For this report I calculated the minimum direct gaps of 13 crystals that contain titanium with PBEsol, using ABINIT 10.8.3, and the results are collected in the table. I added the mean atomic mass for comparison. It is taken from the formula and is not an output of the calculations.

| crystal | structure | mean atomic mass (u) | minimum direct gap (eV) |
|---|---|---|---|
| ZrHf2TiS8 | I-42m | 62.71 | 0.7 |
| Hf2TiO6 | Immm | 55.65 | 1.7 |
| TiPtGe | half-Heusler | 105.19 | 1.8 |
| Ti3SiO8 | R-3 | 24.97 | 2.1 |
| TiSnO3 | P4mm | 42.91 | 2.1 |
| BaTiO3 | Pm | 46.64 | 2.4 |
| TiO2 | I4_1/amd | 26.62 | 2.5 |
| TiO2 | C2/m | 26.62 | 3.0 |
| Zr3TiO8 | P-43m | 37.46 | 3.5 |
| TiO2 | P6_222 | 26.62 | 3.5 |
| TiSiO4 | P6_3mc | 23.32 | 4.1 |
| TiSiO4 | I-4 | 23.32 | 4.4 |
| Li4TiO4 | Cmcm | 15.51 | 4.7 |

When I compared the minimum direct gap with the mean atomic mass, a larger minimum direct gap was most of the time linked to a lower mean atomic mass. I noticed at least one case that does not fit. With 3.5 eV, the minimum direct gap of Zr3TiO8 is larger than the 2.1 eV of Ti3SiO8, but the mean atomic mass of Zr3TiO8 is higher, at 37.46 u against 24.97 u. Of all the crystals in the table, Li4TiO4 has the largest minimum direct gap (4.7 eV) and ZrHf2TiS8 the smallest (0.7 eV).